### Table of surface energy, electron affinity and minimum direct gap for films with (110) faces that contain arsenic

The surface energy, electron affinity and minimum direct gap of 14 films with (110) faces that contain arsenic were obtained from r2SCAN calculations run in VASP 6.6.1, and the results are tabulated here.

\begin{tabular}{lrrrrr}
\hline
crystal & crystal structure & film & surface energy (J/m²) & electron affinity (eV) & minimum direct gap (eV) \\
\hline
ScAsO4(110) & I4\_1/amd & 4.8 Å & 1.0 & 4.2 & 4.0 \\
AlAs(110) & zinc blende & 12.0 Å & 0.9 & 4.2 & 1.9 \\
AlGa2As3(110) & Cmc2\_1 & 11.8 Å & 0.7 & 3.8 & 1.8 \\
LiMgAs(110) & half-Heusler & 6.6 Å & 0.8 & 3.1 & 1.8 \\
Ga3AsN2(110) & Cmc2\_1 & 10.3 Å & 0.9 & 4.1 & 1.7 \\
BeSiAs2(110) & I-42d & 3.8 Å & 0.8 & 4.3 & 1.7 \\
BAs(110) & zinc blende & 8.5 Å & 1.6 & 4.7 & 1.6 \\
MgSnAs2(110) & I-42d & 8.6 Å & 0.7 & 4.3 & 1.3 \\
GaAs(110) & zinc blende & 16.0 Å & 0.7 & 4.0 & 1.3 \\
InAs(110) & zinc blende & 6.5 Å & 0.6 & 4.4 & 1.2 \\
CdSnAs2(110) & I-42d & 8.6 Å & 0.6 & 4.3 & 1.0 \\
BeSnAs2(110) & I-42d & 11.9 Å & 0.8 & 4.5 & 1.0 \\
CdGeAs2(110) & I-42d & 16.8 Å & 0.6 & 4.4 & 0.8 \\
PdAsSe(110) & P2\_13 & 4.3 Å & 0.7 & 4.9 & 0.3 \\
\hline
\end{tabular}

Of the crystals in the table, ScAsO4(110) had the largest minimum direct gap, at 4.0 eV, and PdAsSe(110) the smallest, at 0.3 eV. Where the electron affinity was larger, the minimum direct gap was usually smaller. The tendency did not hold for BAs(110) and CdSnAs2(110). BAs(110) had an electron affinity of 4.7 eV and a minimum direct gap of 1.6 eV, while CdSnAs2(110) had 4.3 eV and 1.0 eV, so the larger electron affinity came with the larger minimum direct gap.